### Formation energy and mean nearest-neighbour distance of crystals that contain niobium

This table covers 10 crystals that contain niobium. Its columns give the formation energy and mean nearest-neighbour distance. The numbers come from SevenNet-0 calculations run in SevenNet 0.13.0.

```
crystal,formation energy (eV/atom),mean nearest-neighbour distance (Å)
Nb3V3Ga2 (R32),-0.166,2.57
NbW4MoSi8Ge4 (Amm2),-0.308,2.63
NbMo2 (I4/mmm),-0.153,2.75
Hf2Ti2NbC5 (Imm2),-0.864,2.24
NaCaHfNbO6 (F-43m),-2.867,2.18
Nb2SnC (P6_3/mmc),-0.466,2.41
Li2NbBiO6 (R32),-1.841,1.99
LiNbO3 (C2/c),-2.464,1.95
NbAs2 (C2/m),-0.536,2.63
HfTiNb2O8 (C222),-2.864,2.01
```

A pattern appears when we sort by mean nearest-neighbour distance. As the mean nearest-neighbour distance becomes larger, the formation energy mostly becomes higher. Some crystals may break the pattern. Be careful with this trend. For NaCaHfNbO6, the mean nearest-neighbour distance is 2.18 Å and the formation energy is -2.867 eV/atom. For Li2NbBiO6, the mean nearest-neighbour distance is 1.99 Å and the formation energy is -1.841 eV/atom. Here the larger mean nearest-neighbour distance comes with a formation energy that is lower. The mean nearest-neighbour distance is largest for NbMo2. Its value is 2.75 Å. The mean nearest-neighbour distance is smallest for LiNbO3. Its value is 1.95 Å.